Listed here are the change in volume per atom and distance to the site's neighbours of 16 point defects in crystals that contain potassium, each value calculated with PBEsol in VASP.

```
crystal    crystal structure                      defect  change in volume (%)  mean distance to neighbours (Å)
KCuF3       cubic perovskite                      25% Au                   7.9                             2.18
KHgAs               P6_3/mmc                      25% Sn                   4.8                             2.70
KBe2BO3F2                R32  Ra-doped, cell of 36 atoms                   4.5                             2.77
KNiPS4              P4_2/mnm  Cs-doped, cell of 28 atoms                   4.0                             3.55
Cs2KAgF6               Fm-3m  Rb-doped, cell of 40 atoms                   1.4                             2.58
K5NaSb2O8                 P2                     6.25% N                   1.1                             2.19
KS                     P-62m  Se-doped, cell of 36 atoms                   0.7                             2.28
KMo3Te3               P6_3/m                     16.7% W                   0.2                             2.76
K2MoO4                  C2/m  Ba-doped, cell of 28 atoms                   0.2                             2.71
KLaIrO4                 I4mm                        5% N                   0.1                             1.95
KMgP                  P4/nmm  Sr-doped, cell of 24 atoms                  -0.3                             3.51
K3SbSe4                  R3c   P-doped, cell of 32 atoms                  -0.4                             2.44
KMgSb                 P6_3mc  Ge-doped, cell of 24 atoms                  -1.2                             2.66
CsKH2                   R-3m  Ba-doped, cell of 28 atoms                  -1.5                             2.73
K4HgP2                  R-3m  Na-doped, cell of 28 atoms                  -1.6                             3.56
K4AlCuF8                C2/m                     6.25% O                  -3.3                             1.77
```

- Knowing the change in volume per atom of a crystal in this table tells little about its distance to the site's neighbours.
- The distance to the site's neighbours ranges from 1.77 Å for K4AlCuF8 with 6.25% O to 3.56 Å for Na-doped K4HgP2.
- The 3 crystals that contain phosphorus have a mean distance to the site's neighbours of 3.54 Å, the others one of 2.44 Å.